Table of elastic constant C12, elastic constant C33, formation energy and Debye temperature for crystals of three elements

This table holds 11 crystals of three elements. Each row gives the elastic constant C12, elastic constant C33, formation energy and Debye temperature, calculated with MACE-MPA-0 in MACE 0.3.16.

```
crystal    structure  C12 (GPa)  C33 (GPa)  formation energy (eV/atom)  elastic Debye temperature (K)
TaNb5N6          P-6     282.58     560.29                      −0.976                            501
MnAl2B6         R-3m     208.71     355.98                      −0.106                            805
ZrMoN2         P-3m1     178.94     501.16                      −0.744                            555
TaAl3Rh2        P4mm     176.40     239.09                      −0.672                            356
Zr7Pb2O16        R-3     142.81     285.38                      −3.151                            464
TaVGe2          R-3m      88.75     151.67                       0.046                            314
AlGaS3           R32      77.70     156.61                      −0.738                            393
Si5Ge4C          R3m      57.73     147.79                       0.231                            390
In4SbP3        I-42m      49.92      78.89                      −0.182                            242
Ga2In5Sb7        R3m      29.41      81.30                      −0.119                            192
ScTaO4        I4_1md      25.07     410.86                      −3.345                            526
```

TaNb5N6 has the highest elastic constant C33 in the table, at 560.29 GPa. In4SbP3 has the lowest, at 78.89 GPa. As a rule, a higher elastic constant C33 comes with a higher Debye temperature. The rule is a tendency, not a law. An exception is TaNb5N6 against MnAl2B6: TaNb5N6 has the higher elastic constant C33 of the two (560.29 GPa against 355.98 GPa), yet its Debye temperature of 501 K is lower than that of MnAl2B6 (805 K).